### Transverse speed of sound, elastic constant C13, density and elastic constant C11 for a set of crystals of four elements

Listed are 13 crystals of four elements together with their transverse speed of sound, elastic constant C13, density and elastic constant C11. The values were calculated in MACE 0.3.16 with MACE-MPA-0+D3(BJ).

| crystal | transverse speed of sound (km/s) | C13 (GPa) | density (g/cm³) | C11 (GPa) |
|---|---|---|---|---|
| NbCu3Te3Se (R3m) | 1.915 | 15 | 6.4 | 70.29 |
| In5Sb2AsP2 (R3m) | 1.849 | 35 | 5.3 | 85.00 |
| MgZnCdS3 (P3m1) | 2.253 | 44 | 3.7 | 94.44 |
| Mg2Pb3SeS4 (R3m) | 2.137 | 48 | 6.4 | 89.28 |
| Zn2Be3Cd2S7 (R3m) | 2.753 | 50 | 3.9 | 118.41 |
| Zn4Si3GeAs8 (P-4) | 2.485 | 64 | 4.8 | 104.75 |
| Na2TaNbO6 (P4/mmm) | 4.286 | 76 | 5.5 | 410.27 |
| LaIn2PO6 (P-3m1) | 2.603 | 86 | 5.7 | 187.08 |
| Y2AlInN4 (R3m) | 3.799 | 102 | 6.2 | 306.84 |
| ScGa2InO6 (P-3m1) | 3.642 | 124 | 5.7 | 262.45 |
| HfAl2SnO6 (P4/mmm) | 4.056 | 126 | 7.3 | 327.77 |
| LaYAl2O6 (P-3m1) | 3.192 | 138 | 5.0 | 169.74 |
| Hf2SiSnO8 (I-4m2) | 2.829 | 141 | 7.2 | 323.80 |

The highest transverse speed of sound in the table belongs to Na2TaNbO6 (4.286 km/s), the lowest to In5Sb2AsP2 (1.849 km/s). Crystals with a higher transverse speed of sound tend, on the whole, to have a higher elastic constant C11 as well. ScGa2InO6 and Hf2SiSnO8 illustrate that the relation is not strict: ScGa2InO6 has the higher transverse speed of sound of the two (3.642 km/s against 2.829 km/s), yet the lower elastic constant C11 (262.45 GPa against 323.80 GPa). Of the crystals listed, 3 contain aluminium. Their transverse speed of sound averages 3.682 km/s, while the remaining crystals average 2.675 km/s.